## Lattice parameter a and Young's modulus of crystals of space group I-42d that contain phosphorus

Below you'll find 6 crystals of space group I-42d that contain phosphorus with their lattice parameter a and Young's modulus. These are calculated values. The method was PET-MAD-S 1.6, run in UPET 0.3.1.

```
crystal   a (Å)  Young's modulus (GPa)
BeSnP2   5.4123                    120
CdSnP2   5.9429                     68
In2AsP   6.0042                     70
CdPbP2   6.0191                     60
CuSiP2   5.2588                     72
AgPN2    4.8929                    206
```

The Young's modulus ranges from 60 GPa for CdPbP2 to 206 GPa for AgPN2. Young's modulus and lattice parameter a mostly move in opposite directions. Where the Young's modulus is higher, the lattice parameter a is usually smaller. BeSnP2 and CuSiP2 go against this. BeSnP2 has the higher Young's modulus, 120 GPa against 72 GPa. Yet its lattice parameter a is larger, 5.4123 Å against 5.2588 Å.